Point defects in crystals that contain aluminium and their maximum shift of a host atom and defect formation energy

Using VASP at the PBE level, we obtain the maximum shift of a host atom and defect formation energy for 14 point defects in crystals that contain aluminium. The table below summarizes them.

| crystal | crystal structure | defect | max. shift of a host atom (Å) | defect formation energy (eV) |
|---|---|---|---|---|
| AlGaIn2Sb4 | Pmm2 | Al-on-In antisite, cell of 32 atoms | 0.13 | -0.080 |
| Al3InN4 | Pm-3m | N vacancy (next to 6 Al), cell of 31 atoms | 0.05 | 5.302 |
| YSc3AlN5 | R3m | N interstitial, cell of 31 atoms | 0.37 | 2.833 |
| LaYAl2O6 | R32 | Y-on-Al antisite, cell of 40 atoms | 0.32 | 1.253 |
| Al2Cu | I4/mcm | N interstitial, cell of 25 atoms | 0.14 | -1.007 |
| Al2Cd | I4/mmm | Cd vacancy, cell of 26 atoms | 0.29 | 0.404 |
| GaAlN2 | P3m1 | Ga vacancy (site 2 of 2), cell of 31 atoms | 0.21 | 6.892 |
| AlIn3N4 | R3m | Al-on-In antisite (site 3 of 3), cell of 32 atoms | 0.24 | -2.768 |
| Sc3AlN4 | C2/m | Sc vacancy (site 2 of 2), cell of 31 atoms | 0.20 | 8.574 |
| Al2Ga2GeO8 | Cm | Al vacancy (4-fold site), cell of 25 atoms | 0.27 | 11.965 |
| AlFe2BiO6 | R3 | Fe interstitial, cell of 41 atoms | 0.39 | 1.293 |
| ScAlInN3 | P3m1 | N interstitial, cell of 25 atoms | 0.57 | 3.434 |
| AlGa2P3 | P3m1 | P-on-Al antisite, cell of 54 atoms | 0.07 | 3.029 |
| Li2LaAl | Heusler | La-on-Al antisite, cell of 32 atoms | 0.37 | 2.443 |

We find no clear connection between the maximum shift of a host atom and the defect formation energy of these crystals. For the maximum shift of a host atom, the N interstitial in ScAlInN3 marks the upper end of the table at 0.57 Å, and the N vacancy in Al3InN4 marks the lower end at 0.05 Å.

All defects here carry no charge. Their energies assume that atoms are exchanged with the pure elements.